**Results for films with (001) faces: electron affinity, band gap and ionisation energy**

The table covers 10 films with (001) faces. Their electron affinity, band gap and ionisation energy were obtained from calculations with HSE06 in VASP. The crystal structures had been relaxed beforehand with LDA.

```
crystal        crystal structure                     film  electron affinity (eV)  band gap (eV)  ionisation energy (eV)
RbF(001)                       –  11 Å, Rb at the surface                   0.813           6.36                   7.172
Ba2SnO4(001)                   –  13 Å, Ba at the surface                   1.069           3.69                   4.761
BaSrSnO4(001)                  –  13 Å, Sr at the surface                   1.389           4.23                   5.614
Sc2AlN3(001)                Cmcm                    8.7 Å                   2.329           1.80                   4.133
PbS(001)               rock salt                    8.8 Å                   3.175           1.43                   4.605
TiO2(001)               P4_2/mnm                    4.4 Å                   3.241           3.01                   6.250
SiO2(001)               P4_12_12                    8.6 Å                   3.709           5.44                   9.152
Sn2Pb3S5(001)                  –  15 Å, Sn at the surface                   3.717           0.95                   4.664
RbAgF2(001)                    –  11 Å, Ag at the surface                   3.976           3.73                   7.703
CdS(001)               rock salt                   16.2 Å                   4.402           1.18                   5.582
```

Crystals with a higher ionisation energy tend to have a larger band gap as well. Sn2Pb3S5(001) has a higher ionisation energy than Sc2AlN3(001), 4.664 eV against 4.133 eV, but a smaller band gap, 0.95 eV against 1.80 eV. This runs against the trend.